We computed the mean nearest-neighbour distance and effective electron mass of 15 crystals that contain silver at the PBE level in VASP 6.6.1, and the table gathers the values. The mean atomic mass in the table is not a calculated quantity. It follows directly from the chemical formula.

<table>
<tr><th>crystal</th><th>mean nearest-neighbour distance (Å)</th><th>electron mass (mₑ)</th><th>mean atomic mass (u)</th></tr>
<tr><td>NaAgTe (P4/nmm)</td><td>3.032</td><td>0.08</td><td>86.2</td></tr>
<tr><td>ZnAg2SiSe4 (P1)</td><td>2.405</td><td>0.10</td><td>78.1</td></tr>
<tr><td>Ag3I2Br (P-3m1)</td><td>3.013</td><td>0.16</td><td>109.6</td></tr>
<tr><td>Na2CuAgI4 (P-42m)</td><td>2.792</td><td>0.26</td><td>90.6</td></tr>
<tr><td>NaAlGaAgO4 (P-3m1)</td><td>2.022</td><td>0.38</td><td>36.4</td></tr>
<tr><td>RbAgS (I4/mmm)</td><td>2.688</td><td>0.48</td><td>75.1</td></tr>
<tr><td>AgPbOF (P4/nmm)</td><td>2.516</td><td>0.50</td><td>87.5</td></tr>
<tr><td>Na7AgB4O10 (P1)</td><td>1.736</td><td>0.56</td><td>21.5</td></tr>
<tr><td>AgHgAsS3 (Cc)</td><td>2.370</td><td>0.57</td><td>79.9</td></tr>
<tr><td>Ag3BO3 (R-3c)</td><td>1.713</td><td>0.58</td><td>54.6</td></tr>
<tr><td>KAgO (I4/mmm)</td><td>2.292</td><td>0.59</td><td>54.3</td></tr>
<tr><td>ScAgTeS (P1)</td><td>2.572</td><td>0.90</td><td>78.1</td></tr>
<tr><td>NbAgWO6 (R3)</td><td>1.930</td><td>0.91</td><td>53.4</td></tr>
<tr><td>NbAg3S4 (P-43m)</td><td>2.423</td><td>1.38</td><td>68.1</td></tr>
<tr><td>K4NbVAg2S8 (F222)</td><td>2.554</td><td>3.74</td><td>48.3</td></tr>
</table>

- Of all the entries, NaAgTe reaches the largest mean nearest-neighbour distance (3.032 Å), while Ag3BO3 has the smallest mean nearest-neighbour distance (1.713 Å).
- The mean atomic mass and the mean nearest-neighbour distance largely go together in this set: a higher mean atomic mass usually comes with a larger mean nearest-neighbour distance.
- AgHgAsS3 and K4NbVAg2S8 run against this pattern. AgHgAsS3 has the higher mean atomic mass (79.9 u vs. 48.3 u), and still its mean nearest-neighbour distance, 2.370 Å, is smaller than the 2.554 Å found for K4NbVAg2S8.
- Ag3BO3 (54.6 u) and KAgO (54.3 u) match closely in mean atomic mass. Their mean nearest-neighbour distance, however, is 1.713 Å and 2.292 Å, respectively.